The values in the table below are the maximum gap near the Fermi level and change in volume per atom of 14 point defects in crystals that contain carbon, calculated with r2SCAN using the unnamed plane-wave code.

| crystal | crystal structure | defect | max. gap near the Fermi level (eV) | change in volume (%) |
|---|---|---|---|---|
| Y2C3N6 | C2/m | 8.33% As | 2.375 | 23.89 |
| Si7SnC8 | F-43m | In-doped, cell of 32 atoms | 1.666 | 2.73 |
| SiC | R3m | 3.12% Ge | 0.352 | 2.63 |
| Y2CN2O2 | P6_3/mmc | Al-doped, cell of 42 atoms | 2.957 | 2.62 |
| Al4C3 | R-3m | In-doped, cell of 63 atoms | 1.764 | 1.18 |
| K2CO3 | C2/c | 25% B | 4.130 | 1.13 |
| ScAl3C3 | P6_3/mmc | Sn-doped, cell of 56 atoms | 0.595 | 1.08 |
| GeC | P3m1 | B-doped, cell of 40 atoms | 1.812 | 0.86 |
| C | diamond | 3.12% N | 3.728 | 0.58 |
| CaCO3 | R-3c | F-doped, cell of 40 atoms | 4.523 | 0.32 |
| CsCSN | Pnma | B-doped, cell of 32 atoms | 3.812 | 0.25 |
| In2CS | P3m1 | Ti-doped, +1% biaxial strain in the (0001) plane, cell of 36 atoms | 0.230 | -0.76 |
| CaC2 | C2/m | N-doped, cell of 24 atoms | 2.309 | -1.51 |
| SiC2N4 | Pn-3m | Ge-doped, cell of 56 atoms | 3.026 | -2.95 |

The largest change in volume per atom belongs to Y2C3N6 with 8.33% As and the smallest change in volume per atom belongs to Ge-doped SiC2N4, with values of 23.89 % and -2.95 %. In this set of crystals, knowing the change in volume per atom tells you little about the maximum gap near the Fermi level. A similar change in volume per atom does not guarantee a similar maximum gap near the Fermi level: SiC with 3.12% Ge and Al-doped Y2CN2O2 have changes in volume per atom of 2.63 % and 2.62 % but maximum gaps near the Fermi level of 0.352 eV and 2.957 eV.